We ran PET-MAD-S 1.6 calculations in UPET for 13 crystals of space group C222. The table gives the resulting minimum optical phonon frequency and volume per atom for each of them.

```json
[
  {"crystal": "V2H", "min. optical phonon at Γ (cm⁻¹)": 191.5, "volume per atom (Å³)": 9.7},
  {"crystal": "TiNb2Si6", "min. optical phonon at Γ (cm⁻¹)": 171.1, "volume per atom (Å³)": 14.3},
  {"crystal": "TiV2Si6", "min. optical phonon at Γ (cm⁻¹)": 168.1, "volume per atom (Å³)": 12.8},
  {"crystal": "NbW2Si6", "min. optical phonon at Γ (cm⁻¹)": 156.8, "volume per atom (Å³)": 13.6},
  {"crystal": "V3Si4As2", "min. optical phonon at Γ (cm⁻¹)": 150.5, "volume per atom (Å³)": 13.2},
  {"crystal": "TiTa2Si6", "min. optical phonon at Γ (cm⁻¹)": 128.2, "volume per atom (Å³)": 14.1},
  {"crystal": "Ti2WGe6", "min. optical phonon at Γ (cm⁻¹)": 111.9, "volume per atom (Å³)": 15.4},
  {"crystal": "Al8Cu3Ru", "min. optical phonon at Γ (cm⁻¹)": 53.4, "volume per atom (Å³)": 14.9},
  {"crystal": "Zr2HfNbS8", "min. optical phonon at Γ (cm⁻¹)": -27.9, "volume per atom (Å³)": 22.6},
  {"crystal": "NbGa6W2", "min. optical phonon at Γ (cm⁻¹)": -30.6, "volume per atom (Å³)": 15.5},
  {"crystal": "Ca2YTaF12", "min. optical phonon at Γ (cm⁻¹)": -41.9, "volume per atom (Å³)": 13.0},
  {"crystal": "Ge2BiSb3Te8", "min. optical phonon at Γ (cm⁻¹)": -118.6, "volume per atom (Å³)": 32.4},
  {"crystal": "Ge2BiSb3Se8", "min. optical phonon at Γ (cm⁻¹)": -144.6, "volume per atom (Å³)": 26.8}
]
```

Crystals with a larger volume per atom mostly have a lower minimum optical phonon frequency. This does not hold for TiNb2Si6 and Ca2YTaF12. The volume per atom of TiNb2Si6 is larger (14.3 Å³ against 13.0 Å³), but its minimum optical phonon frequency of 171.1 cm⁻¹ is higher than the -41.9 cm⁻¹ of Ca2YTaF12. Some of the phonon frequencies in the table may be negative. These are imaginary frequencies written with a minus sign, and they show that the structure is not stable as given.